Table of work function and density of states near the Fermi level for films that contain germanium

This table covers 10 films that contain germanium. For each crystal it gives the work function and density of states near the Fermi level. The values come from calculations with PBEsol, run in CP2K. All structures had already been relaxed with PBE. This is a different method from the one used for the values.

```
crystal           crystal structure                     film  work function (eV)  DOS within 0.2 eV of the Fermi level (states/eV per atom)
Ti2W5Si5Ge3(100)                  –   8 Å, Ti at the surface               4.222                                                      0.575
CoPtSiGe(100)                  P2_1                   14.4 Å               4.740                                                      0.566
Pt2W5Si5Ge3(100)                  –   8 Å, Pt at the surface               4.948                                                      0.732
TiPdGe(10-10)                 P-62m                    9.6 Å               4.340                                                      0.888
NbMo3Si2Ge2(100)                  –  10 Å, Nb at the surface               4.051                                                      0.641
Ta3SiGe5(001)                    C2                   20.3 Å               4.726                                                      0.478
CoIrSiGe(100)                  P2_1                    9.3 Å               4.655                                                      0.833
Cr3GeSb2(10-10)                   –  10 Å, Ge at the surface               4.441                                                      0.739
GeSb2Te4(10-11)                R-3m                    7.5 Å               4.941                                                      0.656
NiPtSiGe(100)                  P2_1                    9.7 Å               4.733                                                      0.466
```

- In this table, the work function and the density of states near the Fermi level show no clear relation.
- Consider the 3 crystals that contain platinum. Their work function has a mean of 4.807 eV. The other crystals have a mean work function of 4.482 eV.
- Pt2W5Si5Ge3(100) has the largest work function in the table, at 4.948 eV. NbMo3Si2Ge2(100) has the smallest, at 4.051 eV.